### Table of volume per atom and elastic constant C11 for crystals that contain tin

This entry records volume per atom and elastic constant C11 of 12 crystals that contain tin. The values were calculated with rev-vdW-DF2, using VASP. The mean atomic mass was derived from the formula alone.

<table>
<tr><th>crystal</th><th>structure</th><th>mean atomic mass (u)</th><th>volume per atom (Å³)</th><th>C11 (GPa)</th></tr>
<tr><td>SnPbI4</td><td>R-3m</td><td>138.92</td><td>41.7</td><td>25.9</td></tr>
<tr><td>SnPbBr6</td><td>P312</td><td>100.67</td><td>35.6</td><td>17.2</td></tr>
<tr><td>SnPbBr4</td><td>R-3m</td><td>107.59</td><td>34.7</td><td>29.2</td></tr>
<tr><td>SnBr2</td><td>CdI2 type</td><td>92.84</td><td>34.0</td><td>31.9</td></tr>
<tr><td>ZnSnTe2</td><td>P4mm</td><td>109.82</td><td>30.7</td><td>47.9</td></tr>
<tr><td>SnPbCl4</td><td>R-3m</td><td>77.95</td><td>30.0</td><td>38.0</td></tr>
<tr><td>HfSnSe2S2</td><td>P-3m1</td><td>86.54</td><td>23.9</td><td>119.7</td></tr>
<tr><td>SnS2</td><td>R-3m</td><td>60.94</td><td>23.0</td><td>120.5</td></tr>
<tr><td>GeSnO2</td><td>P4/nmm</td><td>55.83</td><td>16.0</td><td>95.8</td></tr>
<tr><td>LiPd2Sn</td><td>Heusler</td><td>84.62</td><td>15.7</td><td>122.2</td></tr>
<tr><td>FeRu2Sn</td><td>Heusler</td><td>94.17</td><td>14.8</td><td>305.4</td></tr>
<tr><td>Ge3SnO6</td><td>R3</td><td>43.26</td><td>14.7</td><td>178.2</td></tr>
</table>

A tendency showed between volume per atom and elastic constant C11: as one rose, the other mostly fell. SnPbI4 and SnPbBr6 did not fit the tendency. SnPbI4 had the larger volume per atom, 41.7 Å³ against 35.6 Å³, and still the higher elastic constant C11, 25.9 GPa against 17.2 GPa. A mean elastic constant C11 of 27.6 GPa was found for the 4 crystals that contain lead, and of 127.7 GPa for the others.